Mean nearest-neighbour distance, formation energy and minimum optical phonon frequency across crystals that contain vanadium

The table below lists the mean nearest-neighbour distance, formation energy and minimum optical phonon frequency of 12 crystals that contain vanadium, all calculated with PET-OMat-S in UPET 0.3.1.

```
crystal	structure	mean nearest-neighbour distance (Å)	formation energy (eV/atom)	min. optical phonon at Γ (cm⁻¹)
VAl	WC type	2.724	-0.14	195
Ti2V2CN	I-4m2	1.998	-0.80	150
V6PtSi	Pm-3	2.422	-0.46	133
Ta2VW3C6	Cm	2.199	-0.21	124
Nb5V2	C2/m	2.659	0.06	121
ZrTiV2Si4	Pmm2	2.535	-0.42	74
VSi3	I4/mmm	2.562	0.11	71
VCrS4	Cmmm	2.318	-0.59	35
V2In3As3	R32	2.684	0.20	-39
NbVSi2	Cmmm	2.500	-0.27	-103
NbV2	P-3m1	2.704	0.32	-119
VMnB	Fmmm	2.189	-0.48	-187
```

There is a general tendency for the formation energy to be higher when the mean nearest-neighbour distance is larger, but it is a tendency, not a strict rule. VAl and VSi3 go against the trend. The mean nearest-neighbour distance is larger for VAl (2.724 Å versus 2.562 Å), but the formation energy of VAl (-0.14 eV/atom) is lower than that of VSi3 (0.11 eV/atom). We see the same kind of exception with V6PtSi and Ta2VW3C6. Although the mean nearest-neighbour distance of V6PtSi is larger (2.422 Å against 2.199 Å), its formation energy is lower: -0.46 eV/atom for V6PtSi versus -0.21 eV/atom for Ta2VW3C6.

Keep in mind that a negative value among these phonon frequencies marks an imaginary frequency. When one shows up, the structure is not stable in this form.